**Calculated minimum direct gap and electron affinity for films that contain indium**

This table holds calculated minimum direct gap and electron affinity for 13 films that contain indium. The method was HSEsol, and the program VASP 6.6.1. The crystal structures had been relaxed beforehand with a different method, r2SCAN.

| crystal | crystal structure | film | minimum direct gap (eV) | electron affinity (eV) |
|---|---|---|---|---|
| Al4InSb4P(100) | I-4 | 14.4 Å | 0.994 | 4.412 |
| Ga2In2SbAs3(010) | Cm | 6.3 Å | 1.057 | 4.554 |
| GaIn2SbAs2(010) | Imm2 | 12.9 Å | 1.089 | 3.900 |
| InN(11-20) | wurtzite | 5.4 Å | 1.185 | 4.709 |
| GaIn4As5(100) | I-4 | 9.5 Å | 1.372 | 3.713 |
| InCuSe2(110) | I-42d | 8.1 Å | 1.545 | 4.228 |
| GaIn2AsP2(010) | Cc | 18.5 Å | 1.619 | 3.945 |
| AlInAs2(11-20) | P3m1 | 10.4 Å | 1.883 | 3.784 |
| YSc2InN4(100) | I4/mmm | 7.0 Å | 2.150 | 2.254 |
| AlIn2As3(100) | I-4m2 | 4.2 Å | 2.295 | 3.436 |
| InAs(11-20) | wurtzite | 4.3 Å | 2.432 | 3.365 |
| ScAl2InN4(11-20) | P3m1 | 6.6 Å | 2.641 | 2.961 |
| ScInO3(0001) | R-3 | 19.1 Å | 4.463 | 2.787 |

As a tendency, the crystals whose electron affinity is larger show a smaller minimum direct gap. One departure from this concerns InN(11-20) and Al4InSb4P(100). Although the electron affinity of InN(11-20) is larger, at 4.709 eV against 4.412 eV, its minimum direct gap is larger, at 1.185 eV against 0.994 eV. The mean minimum direct gap is 3.085 eV among the 3 crystals that contain scandium and 1.547 eV among the remainder. Among these crystals the minimum direct gap is largest for ScInO3(0001) (4.463 eV) and smallest for Al4InSb4P(100) (0.994 eV).